Each of the 12 films with (010) faces in the table has been treated with PBE in SIESTA, and the electron affinity, band gap and ionisation energy given there are the results of these calculations. Before these calculations, all structures were relaxed with r2SCAN.

```
crystal,crystal structure,film,electron affinity (eV),band gap (eV),ionisation energy (eV)
HfSnO4(010),P2_1/c,4.8 Å,5.165,2.40,7.6
HfSiO4(010),Cmmm,13.1 Å,5.508,1.60,7.1
Cd2HgSeS2(010),Cm,8.3 Å,4.324,1.48,5.8
IrAs2(010),P2_1/c,6.1 Å,4.491,0.50,5.0
InCuSeS(010),Cc,11.9 Å,4.212,0.71,4.9
Al4GaSb4As(010),Cm,6.5 Å,4.644,0.19,4.8
AlBN2(010),Cm,4.0 Å,3.704,1.05,4.7
SiSn(010),Imm2,"7.4 Å, H-capped",3.595,1.09,4.7
AlIn2SbAs2(010),Imm2,8.6 Å,3.735,0.82,4.6
Sc2InN3(010),Immm,9.2 Å,2.626,1.20,3.8
BaSe2(010),C2/c,12.0 Å,3.093,0.69,3.8
YSc2In2N5(010),Imm2,6.9 Å,2.828,0.87,3.7
```

The table shows a general tendency for the ionisation energy to rise with the electron affinity, even if individual crystals depart from it. A comparison of Al4GaSb4As(010) with Cd2HgSeS2(010) runs the other way. With 4.644 eV against 4.324 eV, the electron affinity of Al4GaSb4As(010) is larger, while its ionisation energy, 4.8 eV against 5.8 eV, is lower. The highest ionisation energy in the table, 7.6 eV, belongs to HfSnO4(010), whereas YSc2In2N5(010) has the lowest, 3.7 eV. Taken together, the 3 crystals that contain nitrogen reach a mean ionisation energy of 4.1 eV. For the remaining crystals the mean is 5.4 eV.